Calculations with MACE-MPA-0 in MACE give the distance to the site's neighbours and change in volume per atom for the 13 point defects in crystals that contain selenium in the table below.

```json
[
  {"crystal": "Zn3SeS2", "crystal structure": "R3", "defect": "Bi-doped, cell of 24 atoms", "mean distance to neighbours (Å)": 2.777, "change in volume (%)": 3.78},
  {"crystal": "Zn2SeS", "crystal structure": "Pmn2_1", "defect": "25% As", "mean distance to neighbours (Å)": 2.416, "change in volume (%)": 2.57},
  {"crystal": "HgCdSe2", "crystal structure": "Pmn2_1", "defect": "12.5% Bi", "mean distance to neighbours (Å)": 2.852, "change in volume (%)": 2.53},
  {"crystal": "CdAg2SnSeS3", "crystal structure": "Cm", "defect": "Pb-doped, cell of 32 atoms", "mean distance to neighbours (Å)": 2.869, "change in volume (%)": 2.39},
  {"crystal": "Ti5Se4", "crystal structure": "I4/m", "defect": "Te-doped, cell of 27 atoms", "mean distance to neighbours (Å)": 2.776, "change in volume (%)": 1.50},
  {"crystal": "Sn2PbSe2S", "crystal structure": "P3m1", "defect": "12.5% Bi", "mean distance to neighbours (Å)": 2.961, "change in volume (%)": 0.85},
  {"crystal": "Zn8Se3S5", "crystal structure": "P3m1", "defect": "20% P", "mean distance to neighbours (Å)": 2.368, "change in volume (%)": 0.26},
  {"crystal": "MnZn4Se5", "crystal structure": "R3m", "defect": "6.67% Br", "mean distance to neighbours (Å)": 2.682, "change in volume (%)": 0.10},
  {"crystal": "Cd2TeSe", "crystal structure": "P3m1", "defect": "Sb-doped, cell of 36 atoms", "mean distance to neighbours (Å)": 2.790, "change in volume (%)": 0.01},
  {"crystal": "HgPt2Se3", "crystal structure": "P-3m1", "defect": "25% Au", "mean distance to neighbours (Å)": 2.719, "change in volume (%)": -0.15},
  {"crystal": "PbSe", "crystal structure": "rock salt", "defect": "6.25% Bi", "mean distance to neighbours (Å)": 3.025, "change in volume (%)": -0.20},
  {"crystal": "ZnCu2SnSe3S", "crystal structure": "Cm", "defect": "As-doped, cell of 32 atoms", "mean distance to neighbours (Å)": 2.442, "change in volume (%)": -0.28},
  {"crystal": "InAgSe2", "crystal structure": "R-3m", "defect": "Al-doped, cell of 28 atoms", "mean distance to neighbours (Å)": 2.635, "change in volume (%)": -1.49}
]
```

The change in volume per atom ranges from -1.49 % for Al-doped InAgSe2 up to 3.78 % for Bi-doped Zn3SeS2. Knowing the change in volume per atom of a crystal in this table tells us little about its distance to the site's neighbours.